For 8 films with (100) faces, the minimum direct gap, electron affinity and ionisation energy were calculated with TPSS using VASP, and the results are given in the table. The crystal structures had previously been relaxed with PBEsol.

<table>
<tr><th>crystal</th><th>crystal structure</th><th>film</th><th>minimum direct gap (eV)</th><th>electron affinity (eV)</th><th>ionisation energy (eV)</th></tr>
<tr><td>HfTiO4(100)</td><td>Pmn2_1</td><td>5.8 Å</td><td>4.3</td><td>3.342</td><td>7.62</td></tr>
<tr><td>SnSiO4(100)</td><td>Pmn2_1</td><td>7.4 Å</td><td>0.8</td><td>5.703</td><td>6.46</td></tr>
<tr><td>Ga2InN3(100)</td><td>Cmc2_1</td><td>5.0 Å</td><td>1.3</td><td>4.617</td><td>5.89</td></tr>
<tr><td>BaSrZr2O6(100)</td><td>I-42m</td><td>8.7 Å</td><td>3.9</td><td>1.998</td><td>5.75</td></tr>
<tr><td>Al2BSbAs2(100)</td><td>Imm2</td><td>3.9 Å</td><td>1.8</td><td>3.742</td><td>5.41</td></tr>
<tr><td>Al2GaAs3(100)</td><td>I-4m2</td><td>8.0 Å</td><td>1.6</td><td>4.155</td><td>5.28</td></tr>
<tr><td>Ag2Se(100)</td><td>P2_12_12_1</td><td>9.0 Å</td><td>1.2</td><td>4.154</td><td>5.21</td></tr>
<tr><td>ZrO2(100)</td><td>P4_2/nmc</td><td>8.9 Å</td><td>3.3</td><td>1.859</td><td>5.05</td></tr>
</table>

Crystals with a larger minimum direct gap tend to have a smaller electron affinity. One deviation is seen for HfTiO4(100) compared with ZrO2(100): the minimum direct gap is larger for HfTiO4(100) (4.3 eV) than for ZrO2(100) (3.3 eV), whereas the electron affinity of HfTiO4(100) (3.342 eV) is larger than that of ZrO2(100) (1.859 eV). The largest electron affinity in the table is found for SnSiO4(100) (5.703 eV), and the smallest electron affinity for ZrO2(100) (1.859 eV).